We calculated the density and volume per atom of 12 crystals of space group P-6m2 with PET-OMat-S, using UPET 0.3.1, and the results are collected in the table. The mean atomic mass comes straight from the formula and is not an outcome of the calculations.

```
crystal     density (g/cm³)  volume per atom (Å³)  mean atomic mass (u)
Nb3CN2                  7.8                 11.33                  53.1
Zr2TaNbN4               9.3                 11.39                  64.0
Cu3Mo                   9.1                 13.06                  71.6
CoNi4Pd5               10.3                 13.32                  82.6
Ru9Re                  13.1                 13.89                 109.6
Ti4SiGe                 5.2                 15.47                  48.7
Fe6PbBi                10.1                 15.51                  93.9
MgSc2C2                 2.9                 15.76                  27.6
Al2NiAgSn2              6.4                 19.81                  76.3
Cu2SnBi                 9.2                 20.56                 113.7
Sr2Cd5Pd5               7.9                 22.19                 105.8
InAu2Bi                12.0                 24.86                 179.4
```

If we compare the mean atomic mass with the density, we find that the two rise together for the most part. The tendency does not always hold. For Cu2SnBi the mean atomic mass is 113.7 u, for CoNi4Pd5 it is 82.6 u. The density of Cu2SnBi is 9.2 g/cm³, which is lower than the 10.3 g/cm³ of CoNi4Pd5. The density of Cu2SnBi is below that of CoNi4Pd5 even though its atoms are heavier on average. This is explained entirely by the volume per atom, which is 20.56 Å³ for Cu2SnBi and 13.32 Å³ for CoNi4Pd5, since density is mean atomic mass over that volume. The highest density in the table belongs to Ru9Re, at 13.1 g/cm³, and the lowest to MgSc2C2, at 2.9 g/cm³.